# Comparing in-plane Young's modulus and mean nearest-neighbour distance across sheets that contain tellurium

This table covers 11 sheets that contain tellurium. For each one it gives the in-plane Young's modulus and mean nearest-neighbour distance. We calculated these with rev-vdW-DF2, using CP2K 2026.2.

```
crystal     in-plane Young's modulus (N/m)  mean nearest-neighbour distance (Å)
WTeS                                   116                                 2.54
MoTeS                                  102                                 2.54
Sc2GeTe3Se                              88                                 2.81
WTe2                                    88                                 2.76
ReTeS                                   87                                 2.52
WMoTe4                                  84                                 2.75
GeSb2Te4                                82                                 3.01
GeBi2Te4                                77                                 3.06
GeSb2Te3Se                              75                                 2.96
NbWTe4                                  69                                 2.77
GeBi2Te3Se                              67                                 3.01
```

The in-plane Young's modulus is highest for WTeS, at 116 N/m. It is lowest for GeBi2Te3Se, at 67 N/m. The in-plane Young's modulus and the mean nearest-neighbour distance tend to move in opposite directions. A crystal with a higher in-plane Young's modulus usually has a smaller mean nearest-neighbour distance. An exception is GeSb2Te4. Its in-plane Young's modulus is higher than that of NbWTe4, at 82 N/m against 69 N/m. Its mean nearest-neighbour distance is larger, though, at 3.01 Å against 2.77 Å. The same happens with Sc2GeTe3Se and WMoTe4. Sc2GeTe3Se has a higher in-plane Young's modulus than WMoTe4, 88 N/m compared with 84 N/m. Its mean nearest-neighbour distance is larger, though: 2.81 Å compared with 2.75 Å. 3 crystals in the table contain sulfur. Their mean in-plane Young's modulus is 102 N/m. The other crystals have a mean in-plane Young's modulus of 79 N/m.